Survey of density, formation energy and volume per atom in crystals of space group Amm2

Calculations with PBEsol in GPAW gave the density, formation energy and volume per atom of the 10 crystals of space group Amm2 shown below. Mean atomic mass is determined by the formula and was not calculated.

```
crystal       density (g/cm³)  mean atomic mass (u)  formation energy (eV/atom)  volume per atom (Å³)
Ta3WMo2                15.467                153.10                     -0.0888                 16.44
Cu3Ag3Sn2               9.635                 93.96                      0.0234                 16.19
ZrHfCo4SiGe3            8.967                 75.14                     -0.6029                 13.92
ScHfGa2Mo2              8.961                 92.47                     -0.3195                 17.13
Ti4V4CN7                5.819                 31.58                     -1.3974                  9.01
Nb2Si2Ge3C              5.316                 58.99                      0.4691                 18.42
ZrGeO3                  5.067                 42.37                     -2.4012                 13.89
Si5Sn3                  4.142                 62.07                      0.1459                 24.88
Si5GeSnC                4.002                 42.97                      0.3583                 17.83
Li8SiGeO8               2.734                 15.79                     -2.1739                  9.59
```

The formation energy and the volume per atom broadly increase together across the table. An exception is Cu3Ag3Sn2. With a higher formation energy than ScHfGa2Mo2 (0.0234 eV/atom and -0.3195 eV/atom), it has the smaller volume per atom (16.19 Å³ and 17.13 Å³). Ti4V4CN7 and ZrGeO3 form a further exception. Although Ti4V4CN7 has a higher formation energy (-1.3974 eV/atom, compared with -2.4012 eV/atom for ZrGeO3), its volume per atom is smaller: 9.01 Å³, compared with 13.89 Å³. Si5Sn3 shows the largest volume per atom of the set, 24.88 Å³, and Ti4V4CN7 the smallest, 9.01 Å³.